Crystals of space group R3: formation energy, bulk modulus and Young's modulus

For 15 crystals of space group R3 we have calculated the formation energy, bulk modulus and Young's modulus with MACE-MPA-0, using MACE 0.3.16, and the results are collected in the following table.

```
crystal      formation energy (eV/atom)  bulk modulus (GPa)  Young's modulus (GPa)
LaAl3O6                         -3.1682                 188                 244.82
Ta3CoW2Mo3                       0.0096                 262                 242.31
LuAl2InO6                       -2.9244                 155                 223.49
Nb3AlCuMo3                      -0.0981                 185                 222.43
Lu4Al3GaO12                     -3.2358                 185                 217.90
AlGa2InO6                       -2.1788                 184                 217.84
MgTi2CdO6                       -2.7298                 142                 151.11
LaSc2InO6                       -3.0448                 123                 149.15
Y2GaInO6                        -2.7077                 148                 146.13
YGa2BiO6                        -2.2211                 123                 143.52
Zr4Te3SO4                       -2.1646                 120                  88.65
Li16TaNbP8O                     -0.8292                  49                  74.92
In6SbAs4P                       -0.2223                  51                  56.54
Pd4SeS7                         -0.2030                  66                  45.49
LiCuBi2S6                       -0.1882                  57                  36.03
```

The Young's modulus tends to follow the bulk modulus. Crystals whose bulk modulus is higher mostly show a higher Young's modulus, though not in every case. The tendency does not hold for Lu4Al3GaO12 and LuAl2InO6. Here the crystal with the higher bulk modulus, Lu4Al3GaO12 (185 GPa against 155 GPa), has the lower Young's modulus: 217.90 GPa against 223.49 GPa. The highest Young's modulus in the table belongs to LaAl3O6 (244.82 GPa), the lowest to LiCuBi2S6 (36.03 GPa).